Using CP2K 2026.2 with PBEsol, the electron affinity, band gap and ionisation energy were calculated for 13 films with (11-20) faces, and the results are collected in the table below. A separate method, PBE, was used to relax the crystal structures before these calculations were made.

```
crystal            crystal structure             film  electron affinity (eV)  band gap (eV)  ionisation energy (eV)
AlAgO2(11-20)                   R-3m            4.4 Å                   4.060            1.4                     5.5
AlN(11-20)                  wurtzite            6.3 Å                   3.262            2.7                     6.0
La2AgIrSb2(11-20)                R3m            9.5 Å                   3.446            0.2                     3.7
MgPbSeS(11-20)                   R3m            4.0 Å                   2.982            2.3                     5.3
TaGaC2(11-20)                    R3m            8.6 Å                   3.742            0.6                     4.3
Al2TeC(11-20)                    R3m           11.0 Å                   4.031            0.6                     4.6
ScAlGaN3(11-20)                 P3m1            4.6 Å                   3.747            0.4                     4.2
SrSnSe2(11-20)                  R-3m            8.8 Å                   2.620            1.5                     4.1
La2LuYO6(11-20)                 P3m1            7.6 Å                   1.306            2.9                     4.2
Ge3Sn(11-20)                     R3m  6.4 Å, H-capped                   3.740            0.9                     4.6
ZnGeN2(11-20)                   P3m1            6.4 Å                   5.041            0.4                     5.4
LiCuHBr(11-20)                   R3m            7.5 Å                   2.795            2.3                     5.1
InBP2(11-20)                    P3m1            3.7 Å                   4.559            0.9                     5.4
```

The largest band gap is found for La2LuYO6(11-20) and the smallest for La2AgIrSb2(11-20), with values of 2.9 eV and 0.2 eV. The electron affinity and the band gap tend to move in opposite directions, so a larger electron affinity usually comes with a smaller band gap. InBP2(11-20) and La2AgIrSb2(11-20) go against this tendency. InBP2(11-20) has the larger electron affinity of the two (4.559 eV against 3.446 eV), but its band gap (0.9 eV) is larger than that of La2AgIrSb2(11-20) (0.2 eV). Likewise, AlAgO2(11-20) does not follow the pattern when it is compared with TaGaC2(11-20). With 4.060 eV for AlAgO2(11-20) and 3.742 eV for TaGaC2(11-20), AlAgO2(11-20) has the larger electron affinity, but its band gap is larger (1.4 eV against 0.6 eV).